This file holds substitution energy, change in volume per atom and distance to the site's neighbours for 12 point defects in crystals that contain selenium. The values come from PET-OMat-S+D3(BJ) calculations run in UPET 0.3.1.

```
crystal     crystal structure                                                               defect  substitution energy (eV)  change in volume (%)  mean distance to neighbours (Å)
Mo2SeS3                  P3m1                                            N-doped, cell of 24 atoms                       2.0                  -1.3                             2.02
W2Mo2Se7S                  Cm                                            P-doped, cell of 24 atoms                       1.0                  -0.9                             2.44
ZrHfSe4                 P-3m1                                            P-doped, cell of 36 atoms                       1.9                  -0.8                             2.54
Mo2TeSe3                 P3m1  N-doped, −1.5% biaxial strain in the (0001) plane, cell of 24 atoms                       1.4                  -0.5                             1.99
Se                     P3_221                                            S-doped, cell of 27 atoms                       0.0                  -0.3                             2.27
GaSe                    P-6m2                                            W-doped, cell of 32 atoms                       3.8                  -0.1                             2.45
HfSnSe3S                 P3m1                                           Cl-doped, cell of 24 atoms                      -0.6                   0.5                             2.78
MgSe              zinc blende                                           Ge-doped, cell of 54 atoms                       2.8                   0.8                             2.71
Hf2Se3S                    Pm                                           Te-doped, cell of 24 atoms                       0.9                   1.5                             2.87
WSeS                    P-6m2                                           Sb-doped, cell of 36 atoms                       4.5                   1.8                             2.73
Ga2In2Se3S               P3m1                                           Br-doped, cell of 32 atoms                       0.4                   2.3                             2.72
Ga2SeS                  P-6m2                                           Bi-doped, cell of 32 atoms                       2.5                   3.5                             2.68
```

As a rule of thumb, a larger distance to the site's neighbours comes with a larger change in volume per atom in this table. Some crystals do not follow it. One exception is Cl-doped HfSnSe3S. It has a larger distance to the site's neighbours than Bi-doped Ga2SeS (2.78 Å against 2.68 Å), but its change in volume per atom is smaller (0.5 % against 3.5 %). The largest change in volume per atom belongs to Bi-doped Ga2SeS (3.5 %). The smallest change in volume per atom belongs to N-doped Mo2SeS3 (-1.3 %). Of the crystals listed, 3 contain molybdenum. On average their change in volume per atom is -0.9 %. The other crystals average 1.0 %.

The defects listed have no charge. Their energies use the pure elements as the source and sink of atoms.